Using SevenNet-l3i5+D3(BJ) as implemented in SevenNet, we obtain the elastic constant C11 and transverse speed of sound of 12 crystals of space group R-3m, shown in the table. Calculations of this kind do not show whether all of these crystals can be made, and some of them exist only on paper.

```
crystal     C11 (GPa)  transverse speed of sound (km/s)
HfSi5N8         549.6                             5.657
Sc4InN5         375.1                             4.812
Zr3Hf2O10       364.3                             3.500
Mg2AlGa3O8      298.9                             4.016
Mg4ZnO5         292.6                             4.716
Sc3Zn2AlO8      265.3                             4.055
ScAuO2          176.7                             2.039
NaAsSe2          87.9                             2.206
NaSbSe2          74.0                             1.994
NaBiSe2          71.5                             1.751
Sc2Te3           54.4                             1.752
CsNaI2O8         28.5                             1.302
```

- A higher elastic constant C11 largely goes together with a higher transverse speed of sound, though not for every pair of crystals.
- The tendency does not hold for Zr3Hf2O10 and Mg4ZnO5. With an elastic constant C11 of 364.3 GPa, Zr3Hf2O10 exceeds Mg4ZnO5 (292.6 GPa) in this respect, but its transverse speed of sound of 3.500 km/s is lower than that of Mg4ZnO5, which is 4.716 km/s.
- For the 4 crystals that contain sodium, we find a mean transverse speed of sound of 1.813 km/s. The remaining crystals average 3.818 km/s.
- HfSi5N8 has the highest transverse speed of sound in the table (5.657 km/s), and CsNaI2O8 has the lowest transverse speed of sound (1.302 km/s).
- Moving one element down its group gives the series NaAsSe2 2.206 km/s, NaSbSe2 1.994 km/s, NaBiSe2 1.751 km/s, and the transverse speed of sound drops at each step.